# Young's modulus, bulk modulus, maximum zone-centre phonon frequency without LO shift and formation energy across crystals of space group C2/m

We calculate the Young's modulus, bulk modulus, maximum zone-centre phonon frequency without LO shift and formation energy of 10 crystals of space group C2/m with PET-MAD-S 1.6, using UPET, and collect the results below.

```
crystal     Young's modulus (GPa)  bulk modulus (GPa)  max. phonon at Γ, no LO shift (cm⁻¹)  formation energy (eV/atom)
Na6LiCuS4                   39.94                29.5                                483.80                       -1.17
Sn8Te4Se3S                  57.86                42.9                                129.76                       -0.34
Cd8Te4Se3S                  69.98                58.0                                179.98                       -0.52
Ta2Br                      160.83               135.1                                197.21                        0.04
TiNbAl6                    216.20               109.8                                348.53                       -0.46
Ga2In3N5                   256.77               205.6                                598.35                        0.01
Ti4MoN5                    332.95               274.6                                598.22                       -1.67
Sc4GaN5                    346.51               203.4                                632.10                       -1.80
ZrTa5C6                    367.25               247.1                                625.37                       -0.79
HfTi2C3                    419.32               225.9                                718.53                       -1.05
```

The maximum zone-centre phonon frequency without LO shift and the Young's modulus mostly increase together across the table. Compare Na6LiCuS4 and Cd8Te4Se3S. The maximum zone-centre phonon frequency without LO shift of Na6LiCuS4 is higher, 483.80 cm⁻¹ against 179.98 cm⁻¹, yet its Young's modulus of 39.94 GPa is lower than the 69.98 GPa of Cd8Te4Se3S. Averaged over the 3 crystals that contain sulfur, the maximum zone-centre phonon frequency without LO shift is 264.51 cm⁻¹. The other crystals average 531.19 cm⁻¹.